Young's modulus and mean nearest-neighbour distance in crystals that contain gallium

The table lists the Young's modulus and mean nearest-neighbour distance of 18 crystals that contain gallium. All values were calculated with SevenNet-0 in SevenNet 0.13.0.

| crystal | Young's modulus (GPa) | mean nearest-neighbour distance (Å) |
|---|---|---|
| Li3Al2GaO6 (C2/m) | 184.43 | 1.98 |
| MgZnGa4O8 (F-43m) | 169.57 | 2.00 |
| YGaO3 (R3c) | 159.94 | 2.03 |
| Ti4Ga2FeCo5 (Amm2) | 120.42 | 2.47 |
| Li3AlGa2SO5 (P1) | 110.02 | 1.99 |
| Al3GaIn2P2N4 (P1) | 102.32 | 2.05 |
| AlGaPN (Pmm2) | 94.74 | 2.07 |
| Al3Ga2As2P3 (Cm) | 87.47 | 2.40 |
| Al3GaB2As6 (P31m) | 82.90 | 2.26 |
| AlGa2As3 (Cm) | 74.57 | 2.48 |
| GaIn3P4 (P-43m) | 71.46 | 2.48 |
| AlGaIn2S6 (Cm) | 54.95 | 2.41 |
| AlGa3Sb2P2 (Pmm2) | 54.66 | 2.47 |
| GaInAs2 (I-42d) | 54.41 | 2.55 |
| AlGaCdS4 (P2) | 49.77 | 2.33 |
| GaIn3Sb2As2 (P3m1) | 35.73 | 2.69 |
| GaIn4Bi3As2 (I-4m2) | 30.49 | 2.78 |
| AlGaIn2Se6 (P-6m2) | 17.44 | 2.60 |

The largest mean nearest-neighbour distance belongs to GaIn4Bi3As2, at 2.78 Å. The smallest mean nearest-neighbour distance belongs to Li3Al2GaO6, at 1.98 Å. The Young's modulus and the mean nearest-neighbour distance tend to move in opposite directions. A higher Young's modulus usually comes with a smaller mean nearest-neighbour distance. An exception: AlGa2As3 has a higher Young's modulus than AlGaCdS4 (74.57 GPa against 49.77 GPa). Its mean nearest-neighbour distance is larger all the same (2.48 Å against 2.33 Å).